The following density of states near the Fermi level and work function of 6 films that contain zirconium were calculated with GPAW at the WC level. All crystal structures are those relaxed with r2SCAN before the present runs.

| crystal | crystal structure | film | DOS within 0.2 eV of the Fermi level (states/eV per atom) | work function (eV) |
|---|---|---|---|---|
| Zr2TaGe2(100) | P4/mbm | 6.9 Å | 1.07 | 3.785 |
| ZrH(101) | P4_2/mmc | 10.8 Å | 0.78 | 3.922 |
| ZrSi(001) | Pnma | 10.6 Å | 0.70 | 3.892 |
| ZrHfN2(010) | C2/m | 7.9 Å | 0.56 | 3.830 |
| ZrTi2N3(10-10) | P-3m1 | 10.6 Å | 0.49 | 3.982 |
| ZrC(001) | rock salt | 14.0 Å | 0.17 | 4.063 |

Among these crystals, the highest density of states near the Fermi level belongs to Zr2TaGe2(100) and the lowest density of states near the Fermi level to ZrC(001). The density of states near the Fermi level tends to run against the work function: a larger work function usually comes with a lower density of states near the Fermi level. The tendency does not hold for ZrH(101) and ZrHfN2(010). With a larger work function (3.922 eV against 3.830 eV), ZrH(101) still has a higher density of states near the Fermi level (0.78 states/eV per atom against 0.56 states/eV per atom).